For 12 crystals of space group P6_3/mmc, the table gives volume per atom and density as calculated with optB88-vdW in VASP. Mean atomic masses are taken from the formula and are not results of the calculations.

| crystal | volume per atom (Å³) | mean atomic mass (u) | density (g/cm³) |
|---|---|---|---|
| MoN | 10.2 | 55 | 9.0 |
| AlCuO2 | 10.2 | 31 | 5.0 |
| MgB | 13.3 | 18 | 2.2 |
| PdPtSi | 14.9 | 110 | 12.2 |
| TaPd3 | 15.5 | 125 | 13.4 |
| MoS2 | 18.3 | 53 | 4.8 |
| Si | 20.4 | 28 | 2.3 |
| LaN | 21.5 | 76 | 5.9 |
| TiGe | 21.5 | 60 | 4.7 |
| TaGe | 22.1 | 127 | 9.5 |
| ScTlS2 | 23.2 | 78 | 5.6 |
| Sn | 36.5 | 119 | 5.4 |

Crystals with a higher density mostly have a higher mean atomic mass as well, though not without exceptions. Against the trend, the mean atomic mass of MoN (55 u) is lower than that of Sn (119 u), even though the density of MoN is higher, 9.0 g/cm³ against 5.4 g/cm³. Density equals mean atomic mass divided by volume per atom. The atoms of Sn are heavier, but each takes up 36.5 Å³ against 10.2 Å³ in MoN, which makes Sn the less dense of the two. AlCuO2 and TiGe also go against the tendency. The density of AlCuO2 is higher, 5.0 g/cm³ compared with 4.7 g/cm³, but the mean atomic mass of AlCuO2 is lower, 31 u compared with 60 u. The volume per atom explains it. For TiGe it is 21.5 Å³, for AlCuO2 only 10.2 Å³. With density given by mean atomic mass over volume per atom, the extra room in TiGe makes it the less dense crystal even though its atoms are heavier. Of the crystals in the table, TaPd3 has the highest density, 13.4 g/cm³, and MgB the lowest density, 2.2 g/cm³.